Table: volume per atom, maximum zone-centre phonon frequency without LO shift and minimum optical phonon frequency for crystals of space group P-3m1

Below are calculated volume per atom, maximum zone-centre phonon frequency without LO shift and minimum optical phonon frequency for 11 crystals of space group P-3m1. The method throughout is rev-vdW-DF2, and the code is VASP 6.6.1.

| crystal | volume per atom (Å³) | max. phonon at Γ, no LO shift (cm⁻¹) | min. optical phonon at Γ (cm⁻¹) |
|---|---|---|---|
| In2Pb2Se5 | 27.218 | 182.0 | 27.3 |
| HfSnSe4 | 25.701 | 252.6 | 23.3 |
| HfSnSe2S2 | 23.852 | 332.3 | 25.7 |
| HfSeS | 23.368 | 312.8 | 22.0 |
| ReSeS | 18.517 | 377.8 | 20.2 |
| BeSe | 18.357 | 501.1 | 88.5 |
| Si3H | 18.096 | 2111.9 | 75.6 |
| In2Ge2O5 | 13.642 | 478.3 | −186.5 |
| Al2CdSnO6 | 11.768 | 845.0 | 53.2 |
| Al2Ge2O5 | 11.170 | 641.9 | −158.1 |
| Cd3H4O5 | 10.809 | 3672.7 | 27.4 |

Of all the entries, In2Pb2Se5 has the largest volume per atom, at 27.218 Å³, and Cd3H4O5 has the smallest, at 10.809 Å³. If you sort by maximum zone-centre phonon frequency without LO shift, you will see the volume per atom fall as the maximum zone-centre phonon frequency without LO shift rises for most of the crystals, though not for every one.

For Si3H and Al2Ge2O5 the rule breaks down. The maximum zone-centre phonon frequency without LO shift is 2111.9 cm⁻¹ for Si3H and 641.9 cm⁻¹ for Al2Ge2O5, while the volume per atom is 18.096 Å³ for Si3H and 11.170 Å³ for Al2Ge2O5, so the volume per atom of Si3H is larger. Split the table in two: the 4 crystals that contain oxygen average 11.847 Å³ in volume per atom, and the rest average 22.158 Å³.

Phonon frequencies below zero in this table are imaginary frequencies. They mean the structure is not stable in this form, so do not treat it as a finished result.